## Films with (11-20) faces: ionisation energy, band gap and electron affinity

The table lists the ionisation energy, band gap and electron affinity of 8 films with (11-20) faces, all calculated with RPBE+D3 in GPAW 26.7.0. The crystal structures had been relaxed beforehand with a different method, PBEsol.

```
crystal          crystal structure    film  ionisation energy (eV)  band gap (eV)  electron affinity (eV)
SrCaF4(11-20)                 R-3m   5.9 Å                   6.184           5.12                    1.06
SrPbF4(11-20)                 R-3m   8.3 Å                   5.985           4.86                    1.12
KSr2AsI2(11-20)              P-6m2   9.0 Å                   3.046           0.80                    2.25
Ag2IBr(11-20)                  R3m   6.7 Å                   5.609           2.04                    3.57
AlAs(11-20)               wurtzite  10.0 Å                   5.378           1.59                    3.79
CdZnS2(11-20)                  R3m   7.9 Å                   5.953           2.14                    3.81
GaP(11-20)                wurtzite   5.7 Å                   5.527           1.18                    4.35
GaAlAs2(11-20)                 R3m   6.0 Å                   4.990           0.29                    4.70
```

Among these crystals, GaAlAs2(11-20) has the smallest band gap, 0.29 eV, and SrCaF4(11-20) the largest, 5.12 eV. The band gap and the ionisation energy largely go together: a larger band gap usually comes with a higher ionisation energy. KSr2AsI2(11-20) and GaAlAs2(11-20) provide a counterexample. The band gap of KSr2AsI2(11-20) is larger (0.80 eV against 0.29 eV), but the ionisation energy of KSr2AsI2(11-20) is lower (3.046 eV against 4.990 eV). The 3 crystals that contain arsenic have a mean band gap of 0.89 eV, against 3.07 eV for the others.